For 7 crystals of space group P4/mmm that contain sulfur, the minimum optical phonon frequency and lattice parameter a were calculated with CHGNet 0.3.0, using the chgnet package. The results are given in the following table.

```json
[
  {"crystal": "CrSO6", "min. optical phonon at Γ (cm⁻¹)": -597.25, "a (Å)": 3.585},
  {"crystal": "Ge2TeS", "min. optical phonon at Γ (cm⁻¹)": -237.51, "a (Å)": 4.089},
  {"crystal": "BaSnSO2", "min. optical phonon at Γ (cm⁻¹)": -166.92, "a (Å)": 4.270},
  {"crystal": "Cd2TeS", "min. optical phonon at Γ (cm⁻¹)": -111.50, "a (Å)": 4.186},
  {"crystal": "Sn2TeS", "min. optical phonon at Γ (cm⁻¹)": -99.46, "a (Å)": 4.359},
  {"crystal": "BaHfSO2", "min. optical phonon at Γ (cm⁻¹)": -95.51, "a (Å)": 4.259},
  {"crystal": "Eu2TeS", "min. optical phonon at Γ (cm⁻¹)": 31.62, "a (Å)": 4.439}
]
```

Of all entries, Eu2TeS has the largest lattice parameter a (4.439 Å) and CrSO6 the smallest (3.585 Å). A higher minimum optical phonon frequency mostly goes together with a larger lattice parameter a in this table. One departure from this concerns Cd2TeS and BaSnSO2. Although the minimum optical phonon frequency of Cd2TeS is higher, at -111.50 cm⁻¹ against -166.92 cm⁻¹, its lattice parameter a is smaller, at 4.186 Å against 4.270 Å. In the table below, a negative phonon frequency denotes an imaginary frequency. Such a value indicates that the structure is not stable in this form.